**Computed bulk modulus, elastic constant C11, elastic constant C33 and shear modulus for crystals of two elements**

The bulk modulus, elastic constant C11, elastic constant C33 and shear modulus of 14 crystals of two elements are listed in the table below. All values were calculated at the EAM level with LAMMPS.

```
crystal            bulk modulus (GPa)  C11 (GPa)  C33 (GPa)  shear modulus (GPa)
ZrAg5 (P4/mmm)                     99      129.6     119.49                   26
CoCu (R-3m)                       140      253.1     256.44                   61
Al5Ni (R-3c)                      103      148.2     197.73                   40
Ta2Mo (CdI2 type)                 218      341.0     350.30                   87
NiAg (P4/mmm)                     127      188.4     147.19                   38
Fe2Pd3 (R-3m)                     165      263.2     254.46                   52
Ag3Pd (P-6m2)                     113      170.1     188.31                   35
CuPd3 (I4/mmm)                    179      213.2     216.35                   49
TiAg3 (P4/mmm)                    103      166.2     117.54                   30
FeNi2 (CdI2 type)                 155      281.2     307.58                   63
Co3Ag (I4/mmm)                    160      188.4     196.67                   47
Ta2Ag (I4/mcm)                    209      279.6     260.64                   56
Ag3Au5 (I4/mmm)                   148      212.1     165.47                   34
Pt5Mo (P-62m)                     241      343.1     328.12                   50
```

The elastic constant C11 ranges from 129.6 GPa for ZrAg5 to 343.1 GPa for Pt5Mo. Crystals with a higher elastic constant C11 tend to have a higher bulk modulus as well.

A deviation is observed for CoCu compared with Co3Ag. Its elastic constant C11 is higher (253.1 GPa against 188.4 GPa), but its bulk modulus (140 GPa) is lower than that of Co3Ag (160 GPa). Likewise, FeNi2 has a higher elastic constant C11 than CuPd3 (281.2 GPa and 213.2 GPa, respectively), yet the bulk modulus of FeNi2 is lower (155 GPa compared with 179 GPa). The mean elastic constant C11 amounts to 190.6 GPa for the 7 crystals that contain silver and to 263.3 GPa for the others.